## Table of distance to the site's neighbours and change in volume per atom for point defects in crystals that contain aluminium

Listed below are 11 point defects in crystals that contain aluminium with their distance to the site's neighbours and change in volume per atom, as obtained from PBEsol calculations in VASP 6.6.1.

| crystal | crystal structure | defect | mean distance to neighbours (Å) | change in volume (%) |
|---|---|---|---|---|
| LaMg2Al3 | P6/mmm | Zn-doped, cell of 36 atoms | 2.7424 | −1.11 |
| TiAl | WC type | Zr-doped, cell of 36 atoms | 2.8944 | 0.98 |
| AlNiCu2 | P2/m | 25% Au, +3.6% biaxial strain in the (010) plane | 2.6202 | 4.15 |
| AlGa4Sb5 | R3m | Se-doped, cell of 30 atoms | 2.6121 | 0.10 |
| NbAl2Ru2WMo2 | P-4m2 | 25% Zn | 2.6760 | −0.19 |
| AlGaIn2Sb4 | P-4m2 | 12.5% Sn | 2.7273 | 0.03 |
| AlGa2In3N6 | P3m1 | 16.7% Zn | 2.0128 | −2.49 |
| AlGa2In2As5 | R3m | Pb-doped, cell of 30 atoms | 2.7239 | 1.46 |
| Sc4AlN5 | Immm | 10% Ge | 2.5597 | 11.78 |
| Ti2TaAlC2 | P6_3/mmc | 8.33% Mg | 2.2346 | 0.90 |
| Ti2AlC | P6_3/mmc | Zr-doped, cell of 32 atoms | 2.2161 | 1.63 |

Sorting the entries by distance to the site's neighbours does not bring the change in volume per atom into any clear order.